Aluminium-doped crystals: change in volume per atom and distance to the site's neighbours

Below are the change in volume per atom and distance to the site's neighbours of 9 aluminium-doped crystals. All values come from calculations with PBEsol in VASP 6.6.1.

```
crystal,crystal structure,defect,change in volume (%),mean distance to neighbours (Å)
Cd6SnSb,P4/mmm,"Al-doped, cell of 32 atoms",-1.2,3.0287
IrSi,P2_13,"Al-doped, cell of 32 atoms",1.3,2.7324
GaInSb2,P-4m2,"Al-doped, cell of 32 atoms",0.2,2.6903
Cu2HgSiTe4,I-42m,"Al-doped, cell of 32 atoms",0.4,2.6189
Mg3Te2Se,Imm2,"Al-doped, cell of 30 atoms",-0.7,2.6116
Pb2SeS,R-3m,"Al-doped, cell of 28 atoms",-2.7,2.5639
TaSi2C3,P3m1,"Al-doped, cell of 24 atoms",-1.5,2.0092
MgO,rock salt,"Al-doped, cell of 54 atoms",1.1,1.9896
ZnSiH2O4,Pm,"Al-doped, cell of 32 atoms",0.7,1.9217
```

Between the change in volume per atom and the distance to the site's neighbours, no clear relation can be seen in these results. At 3.0287 Å, the distance to the site's neighbours of Al-doped Cd6SnSb is the largest in the set. That of Al-doped ZnSiH2O4, 1.9217 Å, is the smallest.